Point defects in crystals that contain niobium: density of states near the Fermi level and distance to the site's neighbours

PBE calculations in CP2K supply the density of states near the Fermi level and distance to the site's neighbours for the 16 point defects in crystals that contain niobium of this table.

| crystal | crystal structure | defect | DOS within 0.4 eV of the Fermi level (states/eV per atom) | mean distance to neighbours (Å) |
|---|---|---|---|---|
| Nb2AlC | R-3m | 14.3% Ga | 0.525 | 3.0528 |
| NbSb2 | C2/m | 16.7% W | 0.312 | 2.9388 |
| TaNbAl6 | C2/m | 4.17% Sn | 0.196 | 2.9115 |
| Ta2NbSi6 | C222 | 16.7% Al | 0.264 | 2.8839 |
| NbGa3 | I4/mmm | 20% Mo | 0.278 | 2.8405 |
| Nb | bcc | 12.5% Mn | 1.182 | 2.8112 |
| NbV2WSi8 | Pmmm | Mn-doped, cell of 24 atoms | 0.332 | 2.5679 |
| NbN | WC type | 25% Bi | 0.396 | 2.4716 |
| NbC | I4/mmm | 12.5% S, +1.6% biaxial strain in the (001) plane | 0.314 | 2.4458 |
| NbWS4 | – | 6.25% P, sheet | 0.494 | 2.4422 |
| Ti3NbC4 | R-3m | 6.25% P | 0.258 | 2.3590 |
| ZrNbCN | R3m | 14.3% B | 0.325 | 2.2816 |
| TaNbN2 | Pmm2 | 25% C | 0.342 | 2.2323 |
| Nb3W3C5 | Cm | 20% B | 0.396 | 2.2191 |
| Ta3NbN4 | Pm | 8.33% Zr | 0.319 | 2.2039 |
| Nb2C | CdI2 type | 16.7% N | 0.448 | 2.1882 |

Nb2AlC with 14.3% Ga has the largest distance to the site's neighbours in the table (3.0528 Å). The smallest belongs to Nb2C with 16.7% N (2.1882 Å). No clear link between the density of states near the Fermi level and the distance to the site's neighbours appears in these data. Averaged over the 4 crystals that contain nitrogen, the distance to the site's neighbours is 2.2973 Å, against 2.6384 Å for the rest.